Band gap and lattice parameter a for a set of crystals of space group P6_422

This table contains band gap and lattice parameter a of 9 crystals of space group P6_422. The values come from PBEsol calculations run in Quantum ESPRESSO 7.5.

| crystal | band gap (eV) | a (Å) |
|---|---|---|
| CO2 | 6.24 | 4.2575 |
| SiO2 | 5.55 | 5.0719 |
| GeO2 | 3.21 | 5.3827 |
| SnO2 | 1.96 | 5.9738 |
| NbSi2 | 0.00 | 4.7685 |
| CrSn2 | 0.00 | 5.2481 |
| MoPb2 | 0.00 | 5.4336 |
| HgTe | 0.00 | 4.5771 |
| TaSi2 | 0.00 | 4.7618 |

The lattice parameter a ranges from 4.2575 Å for CO2 to 5.9738 Å for SnO2. Lattice parameter a and band gap show no consistent connection in these data.